Computed minimum optical phonon frequency and lattice parameter a for a set of crystals of the Cu3Au type

The table lists the calculated minimum optical phonon frequency and lattice parameter a of 8 crystals of the Cu3Au type. All values were obtained with LDA in GPAW.

```
crystal  min. optical phonon at Γ (cm⁻¹)  a (Å)
VZn3                               162.9   3.71
Pd3Pt                              143.7   3.85
AuRh3                              138.7   3.85
CaIn3                               78.0   4.55
YSn3                                75.8   4.59
LaIn3                               74.2   4.65
YPb3                                69.1   4.74
BaIn3                               38.6   4.84
```

Of all entries, BaIn3 has the largest lattice parameter a (4.84 Å) and VZn3 the smallest lattice parameter a (3.71 Å). Ordering the crystals by lattice parameter a shows that the minimum optical phonon frequency is generally lower where the lattice parameter a is larger. Averaged over the 3 crystals that contain indium, the lattice parameter a is 4.68 Å. For the remaining crystals it is 4.15 Å.